Below, 11 films that contain aluminium are compared by their ionisation energy, surface energy, electron affinity and minimum direct gap, each calculated with r2SCAN+rVV10 as implemented in the unnamed plane-wave code.

```
crystal           crystal structure    film  ionisation energy (eV)  surface energy (J/m²)  electron affinity (eV)  minimum direct gap (eV)
NbAlO4(010)                    Pbcn   5.6 Å                    7.78                  1.064                     3.4                     4.44
Mg2AlAgS4(100)                I-42m   8.5 Å                    6.50                  1.081                     4.6                     2.07
SrAlGaSe4(101)               P4/nbm   7.2 Å                    5.92                  0.738                     3.5                     2.42
AlP(10-10)                 wurtzite  16.7 Å                    5.91                  1.040                     3.8                     2.27
AlN(110)                zinc blende  18.6 Å                    5.85                  2.723                     2.6                     3.48
AlInO3(10-10)              P6_3/mmc  11.3 Å                    5.78                  1.382                     3.9                     2.01
AlWO4(110)                     C2/m  14.5 Å                    5.62                  1.873                     4.5                     1.08
Al4SbAsP2(11-20)                R3m   8.0 Å                    5.41                  0.868                     4.2                     1.51
AlGa3PN3(010)                    Cm   8.3 Å                    5.27                  1.084                     3.7                     1.61
AlInCu2O4(10-10)              P-3m1  13.5 Å                    4.84                  0.714                     4.2                     1.05
ScAlN2(010)                  Pna2_1  10.3 Å                    4.78                  2.088                     1.8                     2.95
```

Broadly, crystals with a larger electron affinity tend to have a smaller minimum direct gap. Not every crystal follows this pattern. Compare Mg2AlAgS4(100) and Al4SbAsP2(11-20), whose electron affinity values are 4.6 eV and 4.2 eV, respectively. Although the electron affinity of Mg2AlAgS4(100) is larger, its minimum direct gap (2.07 eV) is larger than that of Al4SbAsP2(11-20) (1.51 eV). Likewise, the electron affinity of NbAlO4(010) (3.4 eV) is larger than that of ScAlN2(010) (1.8 eV), even though the minimum direct gap of NbAlO4(010) is larger: 4.44 eV against 2.95 eV. Among these crystals, Mg2AlAgS4(100) has the largest electron affinity at 4.6 eV, while ScAlN2(010) has the smallest at 1.8 eV. Taken as a group, the 3 crystals that contain nitrogen show a mean electron affinity of 2.7 eV. For the remaining crystals the mean is 4.0 eV.